## Crystals that contain sodium and their effective electron mass and volume per atom

Here we look at 14 crystals that contain sodium. For each one, LDA calculations in SIESTA gave the effective electron mass and volume per atom shown in the table.

```
crystal     structure  electron mass (mₑ)  volume per atom (Å³)
NaAlTe2         I-42d                0.19                31.497
Na2HI          P4/mmm                0.38                25.581
RbNaPb2I6      P4/mmm                0.13                47.161
CsNa2As       Heusler                0.08                26.771
KNaLi2Te2        Pccm                0.23                25.519
Na2CuBr2Cl       P3m1                0.29                20.721
Na7LiS4         P-43m                0.29                21.168
RbNaPb2Br6     P4/mmm                0.17                38.766
BaNaP           P-62m                0.29                26.800
KNaNb2O6           R3                0.60                12.150
NaLi5P2          P3m1                0.33                15.426
NaLi5Sb2         P3m1                0.29                20.022
NaLi5Bi2         P3m1                0.28                21.383
Na3TaNb2O9       Amm2                0.42                12.056
```

The effective electron mass ranges from 0.08 mₑ for CsNa2As up to 0.60 mₑ for KNaNb2O6. Where the volume per atom is larger, the effective electron mass is usually smaller. An exception is Na2HI: its volume per atom is larger than that of Na2CuBr2Cl (25.581 Å³ against 20.721 Å³), yet its effective electron mass is larger (0.38 mₑ against 0.29 mₑ). Likewise, BaNaP has a larger volume per atom than KNaLi2Te2 (26.800 Å³ and 25.519 Å³), while its effective electron mass is larger (0.29 mₑ and 0.23 mₑ). CsNa2As and BaNaP have nearly the same volume per atom (26.771 Å³ and 26.800 Å³), but their effective electron mass differs clearly: 0.08 mₑ against 0.29 mₑ.